**Results for crystals that contain tellurium: minimum direct gaps**

Calculations with MS2 in GPAW 26.7.0 gave the minimum direct gaps of 6 crystals that contain tellurium. These values are collected in the table. Before these calculations, the structures had been relaxed with PBE. Mean atomic mass depends only on the formula. It is not a result of the calculations.

<table>
<tr><th>crystal</th><th>structure</th><th>mean atomic mass (u)</th><th>minimum direct gap (eV)</th></tr>
<tr><td>LiAlTe2</td><td>I-42d</td><td>72</td><td>2.8</td></tr>
<tr><td>LiGaTe2</td><td>I-42d</td><td>83</td><td>2.0</td></tr>
<tr><td>LiInTe2</td><td>I-42d</td><td>94</td><td>1.8</td></tr>
<tr><td>AlCuTe2</td><td>I-42d</td><td>86</td><td>1.4</td></tr>
<tr><td>MnTe</td><td>NiAs type</td><td>91</td><td>0.9</td></tr>
<tr><td>ZnCd3Te4</td><td>P3m1</td><td>114</td><td>0.9</td></tr>
</table>

The minimum direct gap falls steadily down the group: LiAlTe2 2.8 eV, LiGaTe2 2.0 eV, LiInTe2 1.8 eV. In most pairs of crystals, the one with the larger minimum direct gap has the lower mean atomic mass. Check LiInTe2 and AlCuTe2 for yourself. LiInTe2 has the larger minimum direct gap (1.8 eV, against 1.4 eV for AlCuTe2), yet its mean atomic mass (94 u) is higher than that of AlCuTe2 (86 u). Split the table in two. The 3 crystals that contain lithium average 2.2 eV in minimum direct gap. The others average 1.1 eV.